The table lists the ionisation energy, electron affinity and band gap of 6 films that contain potassium, which we calculate with PBE in CP2K 2026.2. These calculations start from structures that we relax beforehand with r2SCAN.

| crystal | crystal structure | film | ionisation energy (eV) | electron affinity (eV) | band gap (eV) |
|---|---|---|---|---|---|
| K2SiF6(110) | Fm-3m | 11.4 Å | 8.3 | 1.40 | 6.9 |
| KCSN(010) | Pbcm | 9.9 Å | 5.9 | 1.68 | 4.3 |
| KSrCO3F(11-20) | P-6m2 | 7.8 Å | 5.3 | 1.84 | 3.5 |
| KYS2(11-20) | R-3m | 4.1 Å | 5.4 | 2.33 | 3.0 |
| K2TiF6(10-10) | P-3m1 | 19.8 Å | 7.3 | 2.41 | 4.9 |
| KMgBi(100) | P4/nmm | 9.7 Å | 3.4 | 2.89 | 0.5 |

The ionisation energy is highest for K2SiF6(110), at 8.3 eV, and lowest for KMgBi(100), at 3.4 eV. We see ionisation energy and band gap move together in most rows: a crystal with a higher ionisation energy usually has a larger band gap. KYS2(11-20) and KSrCO3F(11-20) go against this tendency. The ionisation energy of KYS2(11-20) is higher (5.4 eV against 5.3 eV), yet its band gap is smaller (3.0 eV against 3.5 eV). The 3 crystals that contain fluorine have a mean ionisation energy of 7.0 eV, the others one of 4.9 eV.